For 14 crystals that contain copper, the density and volume per atom given here were computed at the PBEsol level using Quantum ESPRESSO 7.5. The mean atomic mass given in the table is derived from the composition alone.

| crystal | structure | density (g/cm³) | volume per atom (Å³) | mean atomic mass (u) |
|---|---|---|---|---|
| Mg3Cu2O5 | I4/mmm | 5.02 | 9.3 | 28 |
| CuF | rock salt | 6.12 | 11.2 | 41 |
| Zn2NiCu | P4/mmm | 8.88 | 11.8 | 63 |
| AlCoCu | Imma | 6.79 | 12.2 | 50 |
| SrLa2Cu2O6 | I4/mmm | 6.79 | 13.1 | 54 |
| Cu7Ag2Pt3 | P-4m2 | 13.08 | 13.2 | 104 |
| AlCu2Ag | Imm2 | 8.13 | 13.4 | 65 |
| InNiCu | P3m1 | 9.46 | 13.9 | 79 |
| BaCuF4 | Cmc2_1 | 5.44 | 14.1 | 46 |
| TaCu | CsCl type | 13.93 | 14.6 | 122 |
| Zr3ZnCu2 | Fd-3m | 7.67 | 16.8 | 78 |
| Cs2CuSbF6 | P4/mmm | 4.84 | 19.4 | 57 |
| CrCuTe2 | P4/mmm | 7.36 | 20.9 | 93 |
| RbKInCuCl6 | F-43m | 3.45 | 24.8 | 52 |

In general, the mean atomic mass rises with the density, though not in every case. A case that does not fit is the comparison of CuF (density 6.12 g/cm³, mean atomic mass 41 u) with Cs2CuSbF6 (density 4.84 g/cm³, mean atomic mass 57 u), where the higher density is accompanied by a lower mean atomic mass. The lower density of Cs2CuSbF6 compared with CuF, despite its heavier atoms, follows from the volume per atom: 19.4 Å³ for Cs2CuSbF6 against 11.2 Å³ for CuF. As density equals mean atomic mass over volume per atom, this fully explains the result. Of all entries, TaCu shows the highest density (13.93 g/cm³). At the other end stands RbKInCuCl6, with 3.45 g/cm³. For the 3 entries that contain fluorine, the density averages 5.47 g/cm³. The corresponding mean for the other entries is 8.23 g/cm³.